### Minimum direct gap and effective electron mass of crystals of space group P3m1

This entry recorded the minimum direct gap and effective electron mass of 14 crystals of space group P3m1. All values were calculated at the PBEsol level with FLEUR. Before these calculations, all structures had been relaxed using PBE.

| crystal | minimum direct gap (eV) | electron mass (mₑ) |
|---|---|---|
| AlB3N4 | 4.811 | 0.700 |
| LuYO3 | 3.926 | 0.432 |
| Sc3Al3Ga2N8 | 2.557 | 0.289 |
| Al3AsP2 | 2.260 | 0.322 |
| Si4SnC5 | 2.125 | 0.343 |
| Al3As2P | 1.935 | 0.323 |
| AlGaInN3 | 1.720 | 0.267 |
| ScCuS2 | 1.486 | 0.748 |
| InBN2 | 0.764 | 0.159 |
| Zn2CdSe3 | 0.576 | 0.063 |
| ZnCdTeSe | 0.540 | 0.062 |
| MgZn2CdO4 | 0.402 | 0.140 |
| Zn2TeSe | 0.356 | 0.069 |
| Al3Sb2As | 0.300 | 0.076 |

AlB3N4 showed the largest minimum direct gap in the table (4.811 eV), while the smallest minimum direct gap, 0.300 eV, was found for Al3Sb2As. A larger minimum direct gap mostly went together with a larger effective electron mass. Compared with ScCuS2, Sc3Al3Ga2N8 had a larger minimum direct gap, 2.557 eV against 1.486 eV, but a smaller effective electron mass, 0.289 mₑ against 0.748 mₑ, contrary to the tendency. Taken separately, the 4 crystals that contain zinc averaged 0.469 eV in minimum direct gap, while the others averaged 2.188 eV.